### Computed Grüneisen parameter, static permittivity and effective electron mass for crystals of three elements

PBEsol calculations performed in VASP 6.6.1 provide the Grüneisen parameter, static permittivity and effective electron mass of the 11 crystals of three elements collected here.

```
crystal	Grüneisen parameter at 300 K	static relative permittivity	electron mass (mₑ)
InAlN2 (Cm)	0.7	10.90	0.2
B6Sb5As (Cm)	0.8	11.81	0.3
NaLuS2 (R-3m)	1.4	13.26	0.5
MgZn3F8 (Immm)	0.9	7.14	0.5
SiGe3O8 (Immm)	1.2	13.27	0.3
Zn4SeS3 (P-43m)	0.8	9.34	0.2
NaTaN2 (R-3m)	2.4	393.30	0.6
CdCO3 (R-3c)	1.0	10.11	0.6
NaNbO3 (R3c)	1.1	52.52	0.8
InBO3 (R-3c)	0.9	10.06	0.4
MgZn2Se3 (I-4m2)	0.7	9.19	0.1
```

Among the entries, 3 crystals contain sodium. Their mean Grüneisen parameter is 1.6, against 0.9 for the rest of the table. Effective electron mass and Grüneisen parameter are positively correlated in this set: crystals whose effective electron mass is larger mostly have a larger Grüneisen parameter. The trend does not hold for MgZn3F8 and SiGe3O8. Although the effective electron mass of MgZn3F8, 0.5 mₑ, is larger than that of SiGe3O8, 0.3 mₑ, the Grüneisen parameter of MgZn3F8 (0.9) is smaller than that of SiGe3O8 (1.2).